## Volume per atom and band gap for crystals that contain phosphorus, as calculated

Calculations with SCAN in VASP 6.6.1 give the volume per atom and band gap for the 14 crystals that contain phosphorus in the table below. Note the difference in origin: the mean atomic mass follows from the formula, while the other values were calculated.

| crystal | structure | volume per atom (Å³) | band gap (eV) | mean atomic mass (u) |
|---|---|---|---|---|
| Sr2Pd4BiAsP2 | Amm2 | 20.20 | 0.00 | 94.7 |
| CaMgSnPBr3 | Pmmm | 27.55 | 0.00 | 64.8 |
| TaVP2 | Imm2 | 14.33 | 0.00 | 73.5 |
| TaP2 | P6/mmm | 14.45 | 0.00 | 81.0 |
| In2BP3 | P3m1 | 20.81 | 0.16 | 55.6 |
| LaZnPO | P4/nmm | 17.96 | 0.89 | 62.8 |
| Al3B3SbP2N3 | P31m | 12.27 | 0.93 | 28.3 |
| Ga2AsP | R3m | 21.45 | 1.27 | 61.3 |
| Ga4InP5 | R3m | 21.22 | 1.46 | 54.9 |
| AlIn2P3 | I-4m2 | 23.65 | 1.75 | 58.3 |
| Al3Ga2P5 | I-4m2 | 20.34 | 1.85 | 37.5 |
| Al2InP3 | I-4m2 | 21.97 | 1.87 | 43.6 |
| LiMgP | half-Heusler | 17.74 | 1.92 | 20.7 |
| AlP | zinc blende | 20.42 | 1.92 | 29.0 |

Of the crystals in the table, 5 contain aluminium. Their mean band gap is 1.66 eV, while that of the others is 0.63 eV. Crystals with a larger band gap mostly have a lower mean atomic mass. AlIn2P3 and Al3B3SbP2N3 go against the tendency. Although the band gap of AlIn2P3 is larger (1.75 eV versus 0.93 eV), its mean atomic mass is higher than that of Al3B3SbP2N3 (58.3 u versus 28.3 u).